Calculations with HSE06 in VASP gave the band gaps of the 14 crystals that contain potassium in this table. All crystal structures had first been relaxed with PBEsol. The formula alone fixes the mean atomic mass, so it is not a result of the calculations.

| crystal | structure | mean atomic mass (u) | band gap (eV) |
|---|---|---|---|
| K2CuBiI6 | Fm-3m | 111.21 | 1.0 |
| KSr2AsCl2 | P-6m2 | 60.03 | 1.2 |
| CsK3Se5S | P1 | 67.71 | 1.7 |
| K2TaVO6 | Fm-3m | 40.61 | 1.8 |
| KTlPb2I6 | P4/mmm | 141.93 | 2.0 |
| K2Mg2SbAs | Imma | 53.91 | 2.0 |
| KSbS2 | C2/c | 56.24 | 2.2 |
| K2PdC2 | P-3m1 | 41.73 | 2.2 |
| K2LiVS4 | Fddd | 33.04 | 2.6 |
| KSbO3 | Fd-3m | 41.77 | 3.1 |
| KH | rock salt | 20.05 | 4.6 |
| KLi4TaO5 | P-1 | 29.80 | 6.2 |
| KAsF6 | R-3 | 28.50 | 7.6 |
| K2MgZnF6 | Fm-3m | 28.19 | 8.2 |

As a tendency, the band gap is smaller where the mean atomic mass is higher. An exception: KSbS2 has a higher mean atomic mass than K2TaVO6 (56.24 u against 40.61 u), and still its band gap of 2.2 eV is larger than that of K2TaVO6, 1.8 eV. Another exception follows from KTlPb2I6 and KSr2AsCl2. Although KTlPb2I6 has a higher mean atomic mass (141.93 u, against 60.03 u for KSr2AsCl2), its band gap is larger: 2.0 eV against 1.2 eV. The largest band gap belongs to K2MgZnF6, at 8.2 eV, and the smallest band gap to K2CuBiI6, at 1.0 eV.